### Table of surface energy and mean nearest-neighbour distance for films with (10-10) faces

This entry gives the calculated surface energy and mean nearest-neighbour distance for 9 films with (10-10) faces, obtained with PET-OMat-S in UPET.

| crystal | crystal structure | film | surface energy (J/m²) | mean nearest-neighbour distance (Å) |
|---|---|---|---|---|
| CdPbSeS(10-10) | P6_3mc | 10.7 Å | 0.13 | 2.683 |
| CdS(10-10) | wurtzite | 14.6 Å | 0.32 | 2.525 |
| AgPtBi2(10-10) | P-3m1 | 7.7 Å | 0.46 | 2.820 |
| CaGa2(10-10) | P6_3/mmc | 15.7 Å | 1.15 | 2.825 |
| PdPtSi(10-10) | P-62m | 22.4 Å | 1.50 | 2.437 |
| TiMoN2(10-10) | P-3m1 | 7.3 Å | 1.67 | 2.088 |
| ZrAlNi(10-10) | P-62m | 17.8 Å | 1.96 | 2.559 |
| Zr2AlN(10-10) | P6_3/mmc | 14.1 Å | 1.97 | 2.405 |
| Ni3C(10-10) | R-3c | 3.9 Å | 2.25 | 1.815 |

At 2.25 J/m², the surface energy of Ni3C(10-10) is the highest in the table. The lowest surface energy belongs to CdPbSeS(10-10), with 0.13 J/m². Crystals with a higher surface energy tend to have a smaller mean nearest-neighbour distance, though not in every case. Compared with CdPbSeS(10-10), CaGa2(10-10) has a higher surface energy (1.15 J/m² against 0.13 J/m²) and still a mean nearest-neighbour distance that is larger (2.825 Å against 2.683 Å).